# Results for crystals of space group P4/mmm: formation energy and volume per atom

For 10 crystals of space group P4/mmm, the formation energy and volume per atom were calculated with WC using SIESTA 5.4.2, and the results are given below.

\begin{tabular}{lrr}
\hline
crystal & formation energy (eV/atom) & volume per atom (Å³) \\
\hline
CsPbBr2Cl & -1.5826 & 39.31 \\
Ba2NbBiO6 & -2.5018 & 15.74 \\
HfTiPb2O6 & -2.5443 & 13.12 \\
Y2ZnRh & -0.5992 & 20.48 \\
BaZr2PbO6 & -3.1294 & 14.45 \\
CoSi & -0.4980 & 10.54 \\
NaHf2BiO6 & -2.7259 & 13.53 \\
InCuAgAu & -0.0381 & 16.74 \\
InAgO & -0.2762 & 17.11 \\
FeCu & 0.0845 & 11.38 \\
\hline
\end{tabular}

Sorting by formation energy gives no clear order in volume per atom. Of all entries, CsPbBr2Cl has the largest volume per atom, 39.31 Å³, and CoSi the smallest, 10.54 Å³. For the 3 crystals that contain lead, the mean volume per atom comes to 22.29 Å³. The remaining crystals average 15.07 Å³.